The work function, mean nearest-neighbour distance and density of states near the Fermi level of 10 films with (11-20) faces were calculated with PBEsol in VASP, and the results are collected in the following table.

```
crystal,crystal structure,film,work function (eV),mean nearest-neighbour distance (Å),DOS within 0.2 eV of the Fermi level (states/eV per atom)
Zr(11-20),–,"8 Å, Zr at the surface",3.16,3.00,1.20
Ag2O(11-20),CdI2 type,7.7 Å,5.17,2.25,0.85
Re(11-20),hcp,9.6 Å,4.48,2.57,0.75
MnSb(11-20),NiAs type,8.0 Å,4.36,2.65,0.68
CoNiSi4(11-20),R-3m,5.7 Å,4.93,2.29,0.57
Al4CoRu(11-20),R-3m,4.0 Å,4.31,2.34,0.55
Al4CuRu(11-20),R-3m,8.1 Å,4.47,2.45,0.48
NbMoN2(11-20),P-6m2,5.9 Å,4.06,2.06,0.46
TaN(11-20),WC type,10.2 Å,4.48,2.16,0.43
Lu2ZrB6(11-20),–,"10 Å, Zr at the surface",3.87,2.03,0.43
```

No crystal in the table exceeds the work function of Ag2O(11-20) (5.17 eV), and none falls below that of Zr(11-20) (3.16 eV). A comparison of the work function and density of states near the Fermi level columns reveals no consistent trend.